For 6 point defects in crystals that contain selenium, the table gives the maximum gap near the Fermi level and maximum shift of a host atom as calculated with PBE+D3(BJ) in SIESTA.

| crystal | crystal structure | defect | max. gap near the Fermi level (eV) | max. shift of a host atom (Å) |
|---|---|---|---|---|
| Mg3HgSeS3 | Pm | Se vacancy, cell of 31 atoms | 2.04 | 0.932 |
| Zn3SeS2 | C222_1 | Se-on-S antisite (site 2 of 2), cell of 24 atoms | 1.94 | 0.092 |
| Cd5HgSeS5 | P3m1 | Cd vacancy (site 1 of 5), cell of 35 atoms | 0.81 | 0.331 |
| GeAsSe | – | Ge vacancy (site 2 of 2), sheet, cell of 23 atoms | 0.75 | 2.171 |
| Sn2Se3S | P3m1 | S-on-Sn antisite (next to 6 Se), cell of 24 atoms | 0.39 | 0.100 |
| Se | P3_121 | Li interstitial, −1% biaxial strain in the (0001) plane, cell of 28 atoms | 0.21 | 0.262 |

No clear relation between maximum shift of a host atom and maximum gap near the Fermi level appears in these data. Among these crystals, the Se vacancy in Mg3HgSeS3 has the largest maximum gap near the Fermi level, at 2.04 eV, and the Li interstitial in Se the smallest maximum gap near the Fermi level, at 0.21 eV.